# Worked example: quasiparticle mass enhancement and Sommerfeld coefficient of crystals of space group Pnma

Consider the 10 crystals of space group Pnma in the table below, whose quasiparticle mass enhancement and Sommerfeld coefficient have been obtained from PBEsol+DMFT calculations run in w2dynamics 1.1.5 on the bands of Quantum ESPRESSO 7.5. Before these calculations, the structures were relaxed with r2SCAN, a different method. DMFT describes the paramagnet at 600 K.

```
crystal  mass enhancement  Sommerfeld coefficient γ (mJ/(K²·mol of atoms))
CaVO3               1.692                                             1.81
VO2                 2.128                                             9.22
PdGe                1.015                                             0.54
TiSi                1.138                                             0.67
MoAs                1.143                                             1.47
VS                  1.540                                             3.82
Co2B                1.609                                             6.10
CoSi                1.434                                             2.33
PdSi                1.012                                             0.55
Al2Ru               1.106                                             1.26
```

The Sommerfeld coefficient is largest for VO2, at 9.22 mJ/(K²·mol of atoms), and smallest for PdGe, at 0.54 mJ/(K²·mol of atoms). There is a general tendency for the quasiparticle mass enhancement to be larger in crystals whose Sommerfeld coefficient is larger, even if not every pair follows it. One exception is VS compared with CaVO3. Its Sommerfeld coefficient of 3.82 mJ/(K²·mol of atoms) exceeds the 1.81 mJ/(K²·mol of atoms) of CaVO3, while its quasiparticle mass enhancement of 1.540 is smaller than the 1.692 of CaVO3.